Below are 19 crystals that contain iron with their maximum atomic spin moment, degree of spin polarisation near the Fermi level and density of states near the Fermi level. The values come from PBE calculations run in SIESTA 5.4.2. The mean atomic mass is taken from the formula of each crystal. It is not a result of the calculations.

| crystal | max. spin moment of an atom (μB) | degree of spin polarisation (%) | DOS within 0.2 eV of the Fermi level (states/eV per atom) | mean atomic mass (u) |
|---|---|---|---|---|
| Fe2BiP (P-6m2) | 1.325 | 63.7 | 1.26 | 87.91 |
| TiFeCoPt (P4mm) | 2.229 | 69.6 | 0.90 | 89.43 |
| Ti2FeMo (P2/m) | 1.098 | 1.9 | 1.11 | 61.88 |
| FeCoB2 (Pmc2_1) | 1.216 | 62.4 | 0.54 | 34.10 |
| Fe3Co (Cmmm) | 2.588 | 28.5 | 0.59 | 56.62 |
| CaFeCoSb2 (I-4m2) | 2.155 | 28.1 | 1.01 | 79.68 |
| La2CrFeO6 (Fm-3m) | 3.791 | 20.8 | 0.47 | 48.17 |
| FeIr2Sn3 (Cmmm) | 2.331 | 35.4 | 0.87 | 132.74 |
| FeNi6Pt (P4/mmm) | 2.852 | 68.7 | 1.24 | 75.39 |
| FeO (rock salt) | 3.632 | 99.7 | 0.67 | 35.92 |
| MnFe4Co3 (Cmm2) | 2.665 | 8.4 | 0.94 | 56.89 |
| Fe2Ni3Pt3 (Cmmm) | 3.211 | 54.6 | 0.76 | 109.13 |
| Fe2CoCu (Cmmm) | 2.675 | 54.8 | 0.79 | 58.54 |
| TiFe2BiO6 (R3) | 3.721 | 21.3 | 0.79 | 46.45 |
| VFe2Si (Heusler) | 0.521 | 83.8 | 0.90 | 47.68 |
| Fe6SnAs (P-6m2) | 2.514 | 18.2 | 0.58 | 66.09 |
| Fe4Ni (R-3m) | 2.636 | 67.2 | 0.97 | 56.41 |
| Fe2Co3Ni3 (Pmmm) | 2.696 | 64.1 | 0.85 | 58.07 |
| LaFe3Sn2 (P6/mmm) | 2.404 | 14.0 | 0.84 | 90.64 |

Between the mean atomic mass and the degree of spin polarisation near the Fermi level, this table shows no clear connection. The mean atomic mass alone does not settle the degree of spin polarisation near the Fermi level. La2CrFeO6 and VFe2Si are close in mean atomic mass (48.17 u, 47.68 u) yet differ clearly in degree of spin polarisation near the Fermi level (20.8 %, 83.8 %). Among these crystals, FeO has the highest degree of spin polarisation near the Fermi level (99.7 %) and Ti2FeMo the lowest degree of spin polarisation near the Fermi level (1.9 %).